Comparison of bulk modulus, density and electronic permittivity across crystals that contain sulfur

Calculations with PBEsol in VASP 6.6.1 gave the bulk modulus, density and electronic permittivity of the 19 crystals that contain sulfur shown below.

```
crystal	structure	bulk modulus (GPa)	density (g/cm³)	electronic relative permittivity
MgZn2CdS4	P3m1	68	3.8	5.532
Si2CSO	Cc	58	2.5	5.321
Cs2HgS	Heusler	18	5.8	6.590
Zn2BeSe2S	P3m1	72	4.7	6.571
RbNaS3	Cmc2_1	18	2.5	4.067
MgSc2S4	spinel	75	2.7	6.611
Au3AsS3	R3c	36	8.8	12.004
Na3NbS4	P-43m	9	1.5	2.373
CaAl2S4	I-4	33	2.4	5.071
Ga2TeS2	I4_1md	28	4.4	6.833
Ga2SiS	I-42d	67	3.9	12.069
HfTiS4	I-4	12	3.8	6.340
Li8S3O	Pm-3m	48	1.7	3.870
Mg2Zn3SeS4	R3m	67	3.5	5.473
ZrSO	P2_13	144	5.0	7.889
Na3PS4	I-43m	26	2.3	4.375
Ga2In2SeS3	Pm	36	5.2	11.031
VCu3Se3S	R3m	43	5.2	8.481
LiNbAg2S4	P-42m	21	3.5	4.458
```

A higher electronic permittivity generally goes with a higher density. The trend does not hold for Ga2SiS against Cs2HgS. Although Ga2SiS has a higher electronic permittivity, 12.069 compared with 6.590, its density of 3.9 g/cm³ is lower than the 5.8 g/cm³ of Cs2HgS. Crystals that contain gallium, 3 in number, show a mean electronic permittivity of 9.978, while the others show 5.939.

These calculations leave open whether every crystal listed can be made. Some are known only on paper.